**Density of states near the Fermi level and work function for a set of films that contain aluminium**

Listed below are 10 films that contain aluminium, each with its density of states near the Fermi level and work function, all calculated with PBEsol as implemented in GPAW.

```
crystal          crystal structure                    film  DOS within 0.2 eV of the Fermi level (states/eV per atom)  work function (eV)
AlCo2Rh(110)                  Pmmm                   8.4 Å                                                      1.235                4.90
AlCo2Ir(010)                  Immm                   8.2 Å                                                      1.084                4.88
Al4Ni3Pt(110)               P4/mmm                   4.1 Å                                                      0.672                4.90
Al2CoIr(110)                     –  8 Å, Al at the surface                                                      0.629                5.02
Al4CuPt(11-20)                R-3m                   4.1 Å                                                      0.619                4.58
Al2NiRu(110)                P4/mmm                   8.4 Å                                                      0.554                4.87
Cr2AlB2(100)                  Cmmm                   7.3 Å                                                      0.522                4.28
ZnAl2HgPd2(110)                  –  8 Å, Hg at the surface                                                      0.456                4.19
Al6Ag(100)                    C2/m                  13.0 Å                                                      0.432                4.36
AlAuSn2(11-20)               P-3m1                   4.5 Å                                                      0.362                4.40
```

AlCo2Rh(110) stands at the upper end of the range, with a density of states near the Fermi level of 1.235 states/eV per atom, and AlAuSn2(11-20) at the lower end, with 0.362 states/eV per atom. Crystals with a higher density of states near the Fermi level tend, on the whole, to have a larger work function as well. AlCo2Ir(010) departs from this tendency. Its density of states near the Fermi level is higher than that of Al2CoIr(110) (1.084 states/eV per atom against 0.629 states/eV per atom), yet its work function is smaller (4.88 eV against 5.02 eV).